For 18 crystals of space group Pmmm that contain platinum, we calculated the maximum atomic spin moment and formation energy with PBEsol, using Quantum ESPRESSO 7.5. The results are collected in the table below. The mean atomic mass is not produced by the calculations but is fixed by the formula.

| crystal | max. spin moment of an atom (μB) | mean atomic mass (u) | formation energy (eV/atom) |
|---|---|---|---|
| MnFe2Ni2Pt3 | 3.259 | 108.7 | −0.1461 |
| Co2Ni3Pt3 | 1.919 | 109.9 | −0.0581 |
| Ni3Pd2Pt3 | 0.798 | 121.8 | −0.0273 |
| MnCoNi3Pt3 | 3.342 | 109.4 | −0.1461 |
| MnCoNi2Pd2Pt2 | 3.566 | 104.3 | −0.1035 |
| MnNi5CuPt | 3.152 | 75.9 | −0.0342 |
| FeNiPdPt | 3.198 | 104.0 | −0.1372 |
| Fe3CoNi5Pt3 | 2.990 | 92.1 | −0.1258 |
| CoNi2Pt | 1.893 | 92.8 | −0.0316 |
| MnFe2Ni5Pt4 | 3.368 | 103.4 | −0.1936 |
| MnFe2Co5Pt4 | 2.995 | 103.5 | −0.1009 |
| MnNi5PdPt | 3.281 | 81.2 | −0.0380 |
| FeCoNiPt | 2.886 | 92.1 | −0.1384 |
| Fe2CoPt | 2.708 | 91.4 | −0.0700 |
| Mn2Ni5Pt | 3.112 | 74.8 | −0.1402 |
| Mn2Ni3Pt3 | 3.310 | 108.9 | −0.2404 |
| FeNiPt2 | 3.014 | 126.2 | −0.1832 |
| Co2Ni4PdPt | 1.871 | 81.8 | 0.0026 |

Crystals with a higher formation energy tend to have a smaller maximum atomic spin moment, though not necessarily without exceptions. MnCoNi2Pd2Pt2 and FeNiPt2 run against this pattern. MnCoNi2Pd2Pt2 has the higher formation energy (−0.1035 eV/atom vs. −0.1832 eV/atom), and still its maximum atomic spin moment, 3.566 μB, is larger than the 3.014 μB found for FeNiPt2. The 9 crystals that contain manganese have a mean maximum atomic spin moment of 3.265 μB, compared with 2.364 μB for the rest. The calculations do not establish that every crystal in this set can be made. Some exist only on paper.